# On the degree of spin polarisation near the Fermi level and volume per atom of crystals with the Heusler structure that contain germanium

Calculations with r2SCAN in the unnamed plane-wave code gave the degree of spin polarisation near the Fermi level and volume per atom of 7 crystals with the Heusler structure that contain germanium, which are collected in the table below.

| crystal | degree of spin polarisation (%) | volume per atom (Å³) |
|---|---|---|
| MnCo2Ge | 80.1 | 11.5 |
| CrCo2Ge | 95.5 | 11.5 |
| TiCo2Ge | 99.9 | 12.2 |
| MnRu2Ge | 89.6 | 13.3 |
| MnRh2Ge | 70.9 | 13.7 |
| VRuGe2 | 17.5 | 14.2 |
| MnPd2Ge | 3.1 | 14.8 |

The 3 crystals that contain cobalt had a mean volume per atom of 11.7 Å³, compared with 14.0 Å³ for the others. The volume per atom and the degree of spin polarisation near the Fermi level generally moved in opposite directions: a larger volume per atom mostly went with a lower degree of spin polarisation near the Fermi level. Compared with MnCo2Ge, TiCo2Ge had a larger volume per atom, 12.2 Å³ against 11.5 Å³, and yet a higher degree of spin polarisation near the Fermi level, 99.9 % against 80.1 %, contrary to the tendency.